**Crystals that contain lead: band gap and effective electron mass**

This table lists the band gap and effective electron mass of 7 crystals that contain lead, as calculated with PBE+U in SIESTA. Structures used here come from an earlier relaxation with PBEsol. It remains open from these calculations whether each crystal can be made. Several of them exist only on paper.

```
crystal     structure  band gap (eV)  electron mass (mₑ)
BaSn2PbO6        I4mm           0.85               0.198
BaSn2PbO6      P4/mmm           0.97               0.211
BaSrPb2O6        Imm2           0.39               0.455
BaZr2PbO6        I4mm           3.30               0.576
SrHfTiPbO6       Pmmm           2.55               0.711
BaTi2PbO6        Amm2           2.70               0.853
CaHf2PbO6        Pmm2           3.28               1.001
```

- As a rule, a larger band gap goes with a larger effective electron mass in this table, though not in every case.
- Against the tendency, BaZr2PbO6 has a larger band gap than BaTi2PbO6 (3.30 eV against 2.70 eV) and still an effective electron mass that is smaller, 0.576 mₑ against 0.853 mₑ.
- Of all entries, BaZr2PbO6 has the largest band gap, at 3.30 eV, and BaSrPb2O6 the smallest, at 0.39 eV.
- Close in band gap (3.30 eV and 3.28 eV), BaZr2PbO6 and CaHf2PbO6 are clearly apart in effective electron mass (0.576 mₑ and 1.001 mₑ).